Logged here are 17 crystals that contain oxygen with their band gap and effective hole mass, computed at the r2SCAN level using VASP. The geometries used here come from an earlier relaxation with PBE. The mean atomic mass given in the table is simply taken from the formula of each crystal.

<table>
<tr><th>crystal</th><th>structure</th><th>band gap (eV)</th><th>hole mass (mₑ)</th><th>mean atomic mass (u)</th></tr>
<tr><td>NbBiO4</td><td>P-4m2</td><td>0.75</td><td>0.7</td><td>61</td></tr>
<tr><td>Pb6Te5O</td><td>C2/m</td><td>0.91</td><td>0.2</td><td>158</td></tr>
<tr><td>ScBiSeO2</td><td>Cmcm</td><td>1.30</td><td>0.5</td><td>73</td></tr>
<tr><td>Ba4SnPbO8</td><td>P2/m</td><td>1.64</td><td>1.7</td><td>72</td></tr>
<tr><td>NbSb2AsO10</td><td>Amm2</td><td>1.71</td><td>1.8</td><td>41</td></tr>
<tr><td>NaSbO2</td><td>C2/c</td><td>1.80</td><td>1.1</td><td>44</td></tr>
<tr><td>Zr2TiSiO8</td><td>C2/m</td><td>1.85</td><td>2.0</td><td>32</td></tr>
<tr><td>BaO</td><td>rock salt</td><td>2.40</td><td>1.1</td><td>77</td></tr>
<tr><td>BaHfAl2O6</td><td>P4/mmm</td><td>2.42</td><td>2.1</td><td>47</td></tr>
<tr><td>Ba2NbBiO6</td><td>Fm-3m</td><td>2.59</td><td>0.3</td><td>67</td></tr>
<tr><td>HfTiO4</td><td>P-42_1m</td><td>2.66</td><td>2.4</td><td>48</td></tr>
<tr><td>ScTaO4</td><td>I-4m2</td><td>3.15</td><td>1.9</td><td>48</td></tr>
<tr><td>La2O3</td><td>Ia-3</td><td>3.90</td><td>1.8</td><td>65</td></tr>
<tr><td>Zr2TiSiO8</td><td>I-4m2</td><td>3.96</td><td>4.3</td><td>32</td></tr>
<tr><td>BaHfAl2O6</td><td>Imm2</td><td>4.39</td><td>1.2</td><td>47</td></tr>
<tr><td>LaLuAl2O6</td><td>I-42m</td><td>4.40</td><td>1.1</td><td>46</td></tr>
<tr><td>GdLuO3</td><td>P3m1</td><td>4.41</td><td>0.9</td><td>76</td></tr>
</table>

Where the mean atomic mass is higher, the effective hole mass is mostly smaller, though not in every case. HfTiO4 goes against this: its mean atomic mass is higher than that of NbSb2AsO10 (48 u against 41 u), yet its effective hole mass is larger (2.4 mₑ against 1.8 mₑ). Another pair that goes against the trend is ScTaO4 and NaSbO2. The mean atomic mass of ScTaO4 is higher (48 u vs 44 u), but its effective hole mass of 1.9 mₑ is larger than the 1.1 mₑ of NaSbO2.